### The band gap and effective hole mass of crystals of four elements

For 18 crystals of four elements, the band gap and effective hole mass were computed with PBEsol+D3 in SIESTA 5.4.2, and the results appear in the table. Before these calculations, the crystal structures had been relaxed with PBE. The mean atomic mass in the table was not a result of the calculations. It followed directly from the chemical formula.

| crystal | mean atomic mass (u) | band gap (eV) | hole mass (mₑ) |
|---|---|---|---|
| Al2In4As5P (P1) | 76.57 | 0.4 | 0.08 |
| AlIn2As2P (P3m1) | 72.91 | 0.4 | 0.09 |
| ZnCdTeSe (Pm) | 96.09 | 0.6 | 0.19 |
| Al5InAs5P (Cm) | 54.61 | 1.4 | 0.23 |
| Al3Ga2As2P3 (R3m) | 46.32 | 1.2 | 0.23 |
| Al2Ga2P3N (Cm) | 37.54 | 0.9 | 0.30 |
| MgZn3Cd2O6 (C222) | 45.10 | 0.6 | 0.36 |
| AlB5P5N (P31m) | 20.83 | 0.4 | 0.38 |
| Al2B4P5N (Cm) | 22.17 | 0.9 | 0.39 |
| Be3Cd3Se5S (P3m1) | 65.93 | 1.0 | 0.40 |
| Al4B2P5N (P1) | 24.87 | 1.0 | 0.43 |
| Mg2GeSnN4 (Pc) | 37.00 | 1.7 | 0.50 |
| MgZn4SeS4 (R3m) | 49.30 | 1.8 | 0.57 |
| Lu3CuTe2S3 (P-62m) | 104.43 | 1.4 | 0.65 |
| Na2Bi2TeS3 (Cm) | 85.97 | 1.1 | 0.71 |
| Mg2ZnCdO4 (P3m1) | 36.30 | 0.7 | 0.92 |
| SiGeSN2 (Cm) | 32.16 | 2.8 | 1.49 |
| Zn4SiGeO8 (I-4) | 35.02 | 2.2 | 3.27 |

The largest effective hole mass belonged to Zn4SiGeO8 (3.27 mₑ), the smallest to Al2In4As5P (0.08 mₑ). The band gap and the effective hole mass tended to go up together in this table. Not every pair followed this tendency. Al5InAs5P had the larger band gap (1.4 eV against 0.7 eV for Mg2ZnCdO4), yet its effective hole mass was smaller: 0.23 mₑ against 0.92 mₑ. For the 3 crystals that contain germanium, the average effective hole mass was 1.75 mₑ. The remaining crystals averaged 0.40 mₑ.